We calculated the effective electron mass, formation energy and volume per atom of 17 crystals that contain aluminium. The method was MS2, and the program was GPAW.

| crystal | structure | electron mass (mₑ) | formation energy (eV/atom) | volume per atom (Å³) |
|---|---|---|---|---|
| Y2ScAlO6 | P-6m2 | 0.9 | -3.485 | 12.7 |
| ScAl2InN4 | P4mm | 0.3 | -0.977 | 10.3 |
| Al4SeCN2 | I-42m | 0.2 | -0.788 | 13.2 |
| Al3AsP2 | P3m1 | 0.3 | -0.706 | 21.3 |
| Al2AsP | R3m | 0.3 | -0.675 | 21.7 |
| AlGaAg2S4 | I-4 | 0.2 | -0.653 | 21.5 |
| Al3As2P | P3m1 | 0.3 | -0.647 | 22.1 |
| TaAlPt | half-Heusler | 0.1 | -0.618 | 18.1 |
| AlAs | zinc blende | 0.3 | -0.597 | 23.0 |
| Al4SeC2S | I-4 | 0.3 | -0.596 | 15.8 |
| AlGaAg2Se4 | I-4 | 0.1 | -0.510 | 24.6 |
| Al3SbAs2 | I-4m2 | 0.3 | -0.446 | 25.0 |
| AlGaInAsP2 | Pmm2 | 0.2 | -0.433 | 22.9 |
| AlGaCdTe4 | I-4 | 0.5 | -0.422 | 32.2 |
| Al4Sb2AsP | I-42m | 0.2 | -0.406 | 25.3 |
| AlGaAg2Te4 | I-4 | 0.1 | -0.303 | 29.8 |
| AlSb | zinc blende | 0.3 | -0.238 | 29.3 |

The volume per atom and the formation energy tend to rise together. A larger volume per atom usually comes with a higher formation energy. Al4SeC2S and Al2AsP are a counterexample. With 21.7 Å³ against 15.8 Å³, Al2AsP has the larger volume per atom. But its formation energy is lower: -0.675 eV/atom, against -0.596 eV/atom for Al4SeC2S.

Compare AlGaAg2S4 with TaAlPt as well. Their volumes per atom are 21.5 Å³ and 18.1 Å³, so the volume per atom of AlGaAg2S4 is larger. Their formation energies are -0.653 eV/atom and -0.618 eV/atom. The formation energy of AlGaAg2S4 is thus lower, which again goes against the trend. AlSb has the highest formation energy in the table, -0.238 eV/atom. Y2ScAlO6 has the lowest, -3.485 eV/atom.